Minimum optical phonon frequency, minimum direct gap, lattice parameter a and maximum zone-centre phonon frequency without LO shift for a set of crystals of space group P3m1 that contain antimony

Below are 7 crystals of space group P3m1 that contain antimony with their minimum optical phonon frequency, minimum direct gap, lattice parameter a and maximum zone-centre phonon frequency without LO shift, all computed with PBEsol using CP2K.

| crystal | min. optical phonon at Γ (cm⁻¹) | minimum direct gap (eV) | a (Å) | max. phonon at Γ, no LO shift (cm⁻¹) |
|---|---|---|---|---|
| Pb2SbI | 50 | 0.6 | 4.622 | 115.92 |
| Pb2SbBr | 50 | 0.7 | 4.583 | 118.88 |
| Pb2SbCl | 49 | 0.7 | 4.558 | 130.40 |
| InAlSb2 | 34 | 0.3 | 4.508 | 302.00 |
| Al2InSb3 | 39 | 0.5 | 4.481 | 313.64 |
| Al3SbAs2 | 51 | 0.5 | 4.167 | 363.05 |
| Al3SbAsP | 52 | 0.5 | 4.107 | 422.02 |

The largest lattice parameter a belongs to Pb2SbI, at 4.622 Å, and the smallest lattice parameter a to Al3SbAsP, at 4.107 Å. The crystal ranked first in maximum zone-centre phonon frequency without LO shift is last in lattice parameter a, and so on down the whole list. Mean lattice parameter a: 4.588 Å for the 3 crystals that contain lead, 4.316 Å for the remaining ones. The series Pb2SbCl 4.558 Å, Pb2SbBr 4.583 Å, Pb2SbI 4.622 Å shows the lattice parameter a increasing steadily as the changing element moves down its group.